Elastic constant C12, mean nearest-neighbour distance, elastic constant C44 and maximum zone-centre phonon frequency without LO shift of crystals that contain nitrogen

For 10 crystals that contain nitrogen, we calculated the elastic constant C12, mean nearest-neighbour distance, elastic constant C44 and maximum zone-centre phonon frequency without LO shift with PET-OMAD-S+D3(BJ), using UPET, and collect the results here.

```
crystal    structure  C12 (GPa)  mean nearest-neighbour distance (Å)  C44 (GPa)  max. phonon at Γ, no LO shift (cm⁻¹)
LiAlSi2N4        I-4      120.3                                 1.79        178                                   872
Zr3Si3N8         P-6       69.9                                 1.82         13                                   958
Mg2SiSnN4        I-4      104.7                                 1.87        113                                   773
Zr3Ge3N8         P-6       67.0                                 1.90         27                                   867
ScAl2GaN4      P-42m      148.2                                 1.93         98                                   708
Sc2AlGaN4       P3m1      123.2                                 1.96         58                                   748
MgSnN2           R3m       92.9                                 2.03         45                                   673
Sc5Al2N7        R-3m      119.3                                 2.15        153                                   715
YSc2InN4       I-4m2       94.8                                 2.22        127                                   532
Y2ScGaN4        R-3m      136.3                                 2.26         83                                   628
```

As the maximum zone-centre phonon frequency without LO shift rises, the mean nearest-neighbour distance mostly drops, though not in every case. Compare Zr3Si3N8 and LiAlSi2N4: Zr3Si3N8 has the higher maximum zone-centre phonon frequency without LO shift, 958 cm⁻¹ against 872 cm⁻¹, yet its mean nearest-neighbour distance of 1.82 Å is larger than the 1.79 Å found for LiAlSi2N4. The largest mean nearest-neighbour distance in the table belongs to Y2ScGaN4 (2.26 Å), the smallest to LiAlSi2N4 (1.79 Å).